Calculated volume per atom and band gap of 14 crystals of space group P-4m2 that contain selenium are collected in the table. All values were obtained with LDA in Quantum ESPRESSO.

```
crystal   volume per atom (Å³)  band gap (eV)
ZnSnSe2                 27.734           0.00
HgCdSe2                 27.591           0.00
Zn2SeS                  20.009           1.57
ZnPbSe2                 28.468           0.19
Li2CrSe2                19.427           0.00
Be2TeSe                 18.912           1.63
MgCdSe2                 26.229           1.37
Zn2TeSe                 24.244           0.88
ZrTiSe4                 21.372           0.00
ZnCdSe2                 24.209           0.67
CdPbSe2                 32.081           0.56
Li2NbSe2                19.592           0.00
Li2TaSe2                19.057           0.00
Zn3CdSe4                22.860           0.91
```

Separating the 3 crystals that contain lithium from the rest gives a mean band gap of 0.00 eV for this group and 0.71 eV for the remainder. The band gap and the volume per atom show no clear relation in this set. LDA usually gives volumes slightly smaller than measured, and therefore densities slightly too high.